# A data brief on crystals of space group Imm2: band gaps

The table below gives the band gaps of 12 crystals of space group Imm2, calculated with WC in FLEUR. Before these calculations, all structures were relaxed with PBEsol. The mean atomic mass is not a result of the calculations. It follows directly from the formula.

\begin{tabular}{lrr}
\hline
crystal & band gap (eV) & mean atomic mass (u) \\
\hline
Cd2ReC2 & 0.000 & 87.01 \\
CdHg2Se3 & 0.000 & 125.08 \\
Hg2SnTeSe2 & 0.000 & 134.24 \\
Cd2MoC2 & 0.000 & 68.96 \\
Hf2Ta2WC5 & 0.000 & 96.28 \\
YScAlN3 & 0.490 & 33.81 \\
YScGaN3 & 0.886 & 40.93 \\
MgZn3O4 & 1.103 & 35.56 \\
YScInN3 & 1.128 & 48.45 \\
Al2GaAs3 & 1.275 & 58.08 \\
AlGa2N3 & 2.420 & 34.74 \\
Na2Li2AgBr2Cl3 & 2.821 & 43.39 \\
\hline
\end{tabular}

- In most cases, a crystal whose band gap is larger has a lower mean atomic mass.
- Compare Al2GaAs3 with YScAlN3: the band gap is 1.275 eV for Al2GaAs3 and 0.490 eV for YScAlN3, so Al2GaAs3 has the larger band gap. Its mean atomic mass, however, is higher, 58.08 u against 33.81 u.
- Of the crystals listed, 3 contain cadmium. Their mean band gap is 0.000 eV, compared with 1.125 eV for the others.
- In the series YScAlN3 0.490 eV, YScGaN3 0.886 eV, YScInN3 1.128 eV, only one element changes, moving down its group, and the band gap rises at each step.

Calculations of this kind do not show whether all of these crystals can be made, and some of them exist only on paper.